For 18 antimony vacancies, the table gives defect formation energy, maximum shift of a host atom and outward shift of the neighbours. The values come from PBEsol calculations run in GPAW.

```
crystal	crystal structure	defect	defect formation energy (eV)	max. shift of a host atom (Å)	mean outward shift of neighbours (Å)
Ge2Sb4Te5Se3	–	Sb vacancy (site 2 of 4), sheet, cell of 27 atoms	0.94	0.5	-0.13
BiSbTe3	–	Sb vacancy, sheet, cell of 19 atoms	1.74	0.8	0.19
Li6SbAs	R-3m	Sb vacancy, cell of 31 atoms	3.55	0.2	0.04
Ga3Sb2As	P3m1	Sb vacancy (site 1 of 2), cell of 23 atoms	2.56	0.9	-0.27
GeSb2Te3Se	–	Sb vacancy (next to 3 Se and 3 Te), sheet, cell of 27 atoms	0.72	0.4	-0.03
GeSb2Te3S	–	Sb vacancy (site 1 of 2), sheet, cell of 27 atoms	0.98	0.5	-0.01
Nb6BiSb	Pm-3	Sb vacancy, cell of 31 atoms	5.80	0.0	-0.03
GaSb	I-4m2	Sb vacancy, +3% biaxial strain in the (001) plane, cell of 31 atoms	2.79	0.7	-0.21
LaPtSb	half-Heusler	Sb vacancy, cell of 23 atoms	3.10	0.2	0.17
TiCdSb2S6	R3	Sb vacancy (site 1 of 2), cell of 29 atoms	2.50	0.7	-0.04
Ge2BiSb3Te8	Pm	Sb vacancy (next to 3 Sb and 3 Te), cell of 27 atoms	0.81	0.3	-0.13
GeBiSbTe4	–	Sb vacancy, sheet, cell of 27 atoms	1.11	0.4	-0.11
NbFeSb	half-Heusler	Sb vacancy, cell of 23 atoms	6.11	0.0	0.00
SnSb2Te2S2	–	Sb vacancy (next to 3 S and 3 Te), sheet, cell of 27 atoms	1.02	0.3	0.00
Al2In2SbAs3	R3m	Sb vacancy, cell of 31 atoms	1.45	0.5	-0.28
Al2SbAs	P-4m2	Sb vacancy, cell of 31 atoms	2.78	0.7	-0.47
InAu2Sn2Sb	P-4m2	Sb vacancy, cell of 23 atoms	0.32	0.2	0.02
GaBSbAs	R3m	Sb vacancy, cell of 27 atoms	3.95	0.7	0.14
```

The highest defect formation energy in the table belongs to the Sb vacancy in NbFeSb, at 6.11 eV, and the lowest to the Sb vacancy in InAu2Sn2Sb, at 0.32 eV. Sorting the table by defect formation energy leaves the outward shift of the neighbours without any clear pattern. Split by whether they contain tellurium, the crystals differ in mean defect formation energy: 1.05 eV for those 7, 3.17 eV for the others.